Calculated density and maximum zone-centre phonon frequency without LO shift of 8 crystals that contain nitrogen are given below. Method: SevenNet-0. Program: SevenNet 0.13.0. Mean atomic mass: from the formula, not from the calculations.

```
crystal,density (g/cm³),mean atomic mass (u),"max. phonon at Γ, no LO shift (cm⁻¹)"
ZnIn6SiN8 (P3m1),6.320,56,678
TaCrN2 (P-6),10.300,65,554
Al4In4P7N (Cm),3.757,50,500
TaWMo2N2 (P2_1/m),13.067,97,592
ZrHfTiN3 (I4mm),8.804,60,566
AlIn4N5 (I4/mmm),7.489,56,594
NbMoN2 (Pmm2),8.409,54,507
ZrAlMo4N6 (P-3m1),7.835,49,782
```

- TaWMo2N2 has the highest density in the table (13.067 g/cm³), Al4In4P7N the lowest (3.757 g/cm³).
- Crystals with a higher mean atomic mass mostly have a higher density as well.
- Compare ZnIn6SiN8 and ZrAlMo4N6: mean atomic mass 56 u against 49 u, density 6.320 g/cm³ against 7.835 g/cm³. Here the higher mean atomic mass comes with a density that is lower.
- ZnIn6SiN8 has heavier atoms than ZrAlMo4N6 yet the lower density. With density equal to mean atomic mass over volume per atom, the explanation is the space each atom of ZnIn6SiN8 occupies, 14.7 Å³ against 10.4 Å³.
- Of the crystals listed, 3 contain indium. Their mean density is 5.855 g/cm³, against 9.683 g/cm³ for the others.

These calculations do not show whether all of these crystals can be made. Some exist only on paper.